### Crystals of three elements: shear modulus, transverse speed of sound and Poisson's ratio

For 11 crystals of three elements, we calculated the shear modulus, transverse speed of sound and Poisson's ratio with rev-vdW-DF2 as implemented in CP2K.

| crystal | structure | shear modulus (GPa) | transverse speed of sound (km/s) | Poisson's ratio |
|---|---|---|---|---|
| Cd2TeSe | P4/mmm | 24.55 | 1.893 | 0.3071 |
| Pb2TeS | P4/mmm | 26.02 | 1.877 | 0.2504 |
| Na2HF | P4/mmm | 26.68 | 3.540 | 0.2003 |
| Sn2TeS | P4/mmm | 26.79 | 2.209 | 0.2458 |
| Ge2TeS | P4/mmm | 40.04 | 2.778 | 0.2033 |
| Si2GeSn | P-4m2 | 43.71 | 3.264 | 0.2124 |
| Si2SnC | Fmm2 | 55.73 | 3.709 | 0.2432 |
| ScNiSb | half-Heusler | 66.23 | 3.177 | 0.2402 |
| SrHfO3 | cubic perovskite | 106.56 | 3.765 | 0.2378 |
| TaNbN | P4/nmm | 112.87 | 3.036 | 0.3125 |
| ZrTaC2 | R-3m | 206.17 | 4.460 | 0.2072 |

- ZrTaC2 shows the highest transverse speed of sound, 4.460 km/s. At the other end, Pb2TeS has the lowest transverse speed of sound, 1.877 km/s.
- In most cases, the crystals with the higher transverse speed of sound also have the higher shear modulus.
- Na2HF and TaNbN run against this tendency. Na2HF has the higher transverse speed of sound of the two (3.540 km/s against 3.036 km/s), yet its shear modulus is lower (26.68 GPa against 112.87 GPa).